### Notes on point defects in crystals that contain aluminium: density of states near the Fermi level and change in volume per atom

This table lists the density of states near the Fermi level and change in volume per atom of 8 point defects in crystals that contain aluminium. All values were calculated with r2SCAN in the unnamed code.

```
crystal   crystal structure                      defect  DOS within 0.4 eV of the Fermi level (states/eV per atom)  change in volume (%)
Ti5Al2C3               R-3m                     11.1% N                                                        0.3                -0.644
Al10WMo                P312  Si-doped, cell of 48 atoms                                                        0.2                -0.353
Al4Ni3Rh             P4/mmm  Co-doped, cell of 32 atoms                                                        0.5                -0.219
AlNi              CsCl type                    12.5% Ga                                                        0.4                 0.230
Ti2AlN             P6_3/mmc  Nb-doped, cell of 32 atoms                                                        0.4                 0.446
AlRu              CsCl type  As-doped, cell of 32 atoms                                                        0.6                 0.976
AlCo2Si2              P-3m1  Cu-doped, cell of 30 atoms                                                        0.3                 0.999
AlCu                   C2/m                       5% Hg                                                        0.2                 1.274
```

Sort the crystals by the change in volume per atom, and the density of states near the Fermi level shows no clear pattern.